r2SCAN calculations in VASP give the band gap on the k-point mesh and net spin moment per atom shown below for 10 crystals of space group P4_2/mnm. Structures were relaxed beforehand with PBE+U. Gaps under 0.1 eV are given as zero. The mean atomic mass is not a calculated result but follows from the formula.

| crystal | gap on the k-point mesh (eV) | mean atomic mass (u) | net moment per atom (μB) |
|---|---|---|---|
| Na2LiCrO3 | 0.6 | 22 | 0.000 |
| Ni2SO6 | 0.1 | 27 | 0.444 |
| FeCu2F6 | 0.0 | 33 | 0.667 |
| K2Zn2Fe4O7 | 0.4 | 36 | 0.000 |
| Rb2Mn6O7 | 0.7 | 41 | 0.000 |
| Rb2Zn2Co4O7 | 0.9 | 43 | 0.000 |
| Mn2ReO6 | 0.0 | 44 | 1.000 |
| CrIr2O6 | 0.0 | 59 | 0.192 |
| NiAg3O3 | 0.0 | 61 | 0.000 |
| MnTl2F6 | 0.0 | 64 | 0.433 |

A larger band gap on the k-point mesh mostly goes with a smaller net spin moment per atom. One case against the tendency is Ni2SO6 versus NiAg3O3: band gap on the k-point mesh 0.1 eV against 0.0 eV, but net spin moment per atom 0.444 μB against 0.000 μB, so the net spin moment per atom of Ni2SO6 is larger.